# Results for crystals that contain germanium: volume per atom and density

Calculations with PBEsol, carried out in GPAW 26.7.0, provided the volume per atom and density of the 9 crystals that contain germanium given in the table. The mean atomic mass is not a calculated quantity. It follows directly from the chemical formula.

| crystal | volume per atom (Å³) | density (g/cm³) | mean atomic mass (u) |
|---|---|---|---|
| Al2Ge (I4/mcm) | 18.2 | 3.8 | 42 |
| SiGe3Sn2 (Imm2) | 26.1 | 5.1 | 81 |
| Ga4GeSb2Te (Fmm2) | 27.5 | 5.5 | 90 |
| SiGe8Sn6C5 (Pm) | 19.9 | 5.8 | 69 |
| GeSb2Se4 (I-4m2) | 25.3 | 5.9 | 90 |
| VGe2 (P6_222) | 14.3 | 7.6 | 65 |
| NiPdSiGe (Pmn2_1) | 13.9 | 7.9 | 66 |
| Ta2Si3Ge (C2) | 14.8 | 9.7 | 86 |
| NiPtGe2 (Pmn2_1) | 14.8 | 11.2 | 100 |

The density is highest for NiPtGe2 (11.2 g/cm³) and lowest for Al2Ge (3.8 g/cm³). In general, a higher density is accompanied by a smaller volume per atom. This trend is not followed by Ga4GeSb2Te and Al2Ge. For Ga4GeSb2Te, the density is 5.5 g/cm³ and the volume per atom is 27.5 Å³, while for Al2Ge they are 3.8 g/cm³ and 18.2 Å³. Thus the density of Ga4GeSb2Te is higher, but its volume per atom is larger. Since density is the mean atomic mass divided by the volume per atom, the greater density of Ga4GeSb2Te relative to Al2Ge results from its heavier atoms (90 u against 42 u), despite its larger volume per atom.